Calculated shear modulus, volume per atom and Poisson's ratio for crystals that contain bromine

I ran 9 crystals that contain bromine through UPET 0.3.1 at the PET-OMat-S level. The table gives their shear modulus, volume per atom and Poisson's ratio.

```
crystal            structure  shear modulus (GPa)  volume per atom (Å³)  Poisson's ratio
MnPBr                 Pca2_1                   42                16.663           0.2825
Cu3BrCl2                Immm                   10                17.582           0.4174
Li4BrCl3                C2/m                   18                18.006           0.2363
Sr4H4BrCl3              I4mm                   22                20.614           0.2442
Pd2Sb2PBr               P2_1                   24                21.691           0.3653
Rb2CuPbBr6             Fm-3m                    8                33.973           0.3611
RbGeBr3     cubic perovskite                   11                34.731           0.2979
Cs2MgTiBr6             P-3m1                    5                34.900           0.3322
TlBr               rock salt                    6                38.823           0.3213
```

Of all these crystals, TlBr has the largest volume per atom and MnPBr the smallest. The values are 38.823 Å³ and 16.663 Å³. Volume per atom and shear modulus tend to go opposite ways. Where the volume per atom is larger, the shear modulus is usually lower.

It doesn't hold for every pair. Pd2Sb2PBr has a volume per atom of 21.691 Å³ and Cu3BrCl2 one of 17.582 Å³. Still, the shear modulus of Pd2Sb2PBr (24 GPa) is higher than that of Cu3BrCl2 (10 GPa). The 3 crystals that contain chlorine have a mean volume per atom of 18.734 Å³. The others average 30.130 Å³.